Results for films with (111) faces: surface energy and mean nearest-neighbour distance

For 20 films with (111) faces, the surface energy and mean nearest-neighbour distance were calculated with CHGNet 0.3.0, using the chgnet package, and the results are collected in the table.

| crystal | crystal structure | film | surface energy (J/m²) | mean nearest-neighbour distance (Å) |
|---|---|---|---|---|
| Cs2PtI6(111) | Fm-3m | 6.5 Å | 0.02 | 3.01 |
| K2S(111) | antifluorite | 8.6 Å | 0.10 | 3.25 |
| Sn(111) | fcc | 8.2 Å | 0.21 | 3.30 |
| MgTe2(111) | Pa-3 | 4.1 Å | 0.32 | 2.75 |
| YSn3(111) | Cu3Au type | 5.4 Å | 0.34 | 3.19 |
| Au(111) | fcc | 7.2 Å | 0.36 | 2.88 |
| MgAg3(111) | Cu3Au type | 4.8 Å | 0.37 | 2.87 |
| Cu2O(111) | Pn-3m | 9.9 Å | 0.50 | 1.84 |
| Ti(111) | fcc | 4.7 Å | 0.64 | 2.77 |
| VPt3(111) | Cu3Au type | 6.7 Å | 0.88 | 2.69 |
| FePd3(111) | Cu3Au type | 6.6 Å | 0.89 | 2.67 |
| ScPt3(111) | Cu3Au type | 4.6 Å | 0.99 | 2.74 |
| Ni3Sn(111) | Cu3Au type | 4.2 Å | 1.11 | 2.47 |
| Co(111) | fcc | 16.0 Å | 1.34 | 2.44 |
| Ni3Pd(111) | Cu3Au type | 4.2 Å | 1.47 | 2.45 |
| FeNi3(111) | Cu3Au type | 4.0 Å | 1.50 | 2.47 |
| Ir(111) | fcc | 6.6 Å | 1.67 | 2.69 |
| Ni(111) | fcc | 12.0 Å | 1.72 | 2.47 |
| Mo(111) | bcc | 4.6 Å | 2.48 | 2.52 |
| W(111) | bcc | 4.6 Å | 3.00 | 2.59 |

The highest surface energy in this set belongs to W(111) (3.00 J/m²) and the lowest to Cs2PtI6(111) (0.02 J/m²). Crystals with a larger mean nearest-neighbour distance tend to have a lower surface energy. Compare Ir(111) with Cu2O(111): although Ir(111) has the larger mean nearest-neighbour distance, 2.69 Å as opposed to 1.84 Å, its surface energy (1.67 J/m²) is higher than that of Cu2O(111) (0.50 J/m²).